We calculated the volume per atom and Debye temperature of 10 crystals of space group P4/mmm that contain lead. The method was PET-OMat-S, and the program was UPET. The results are in the table.

```
crystal,volume per atom (Å³),elastic Debye temperature (K)
SrFe2PbO6,12.0,480
TiNbPb2O6,13.3,426
TaFePb2O6,13.2,406
BePbS2,21.1,293
CdPbSeS,25.6,223
Pb2SeS,28.6,195
Cs2CdPbBr6,39.3,135
Cs2ZnPbBr6,37.8,133
Cs2HgPbBr6,40.1,127
Mn2HgPb,20.4,106
```

The volume per atom ranged from 12.0 Å³ for SrFe2PbO6 to 40.1 Å³ for Cs2HgPbBr6. Volume per atom and Debye temperature tended to move in opposite directions. A larger volume per atom usually came with a lower Debye temperature. An exception appeared with Pb2SeS. Its volume per atom of 28.6 Å³ exceeded the 20.4 Å³ of Mn2HgPb. Its Debye temperature of 195 K was nonetheless higher than that of Mn2HgPb, which was 106 K. Among the crystals that contain bromine, 3 in all, the volume per atom averaged 39.1 Å³. The remaining crystals averaged 19.2 Å³. We followed one group downward: Cs2ZnPbBr6 37.8 Å³, Cs2CdPbBr6 39.3 Å³, Cs2HgPbBr6 40.1 Å³. The volume per atom grew at each step.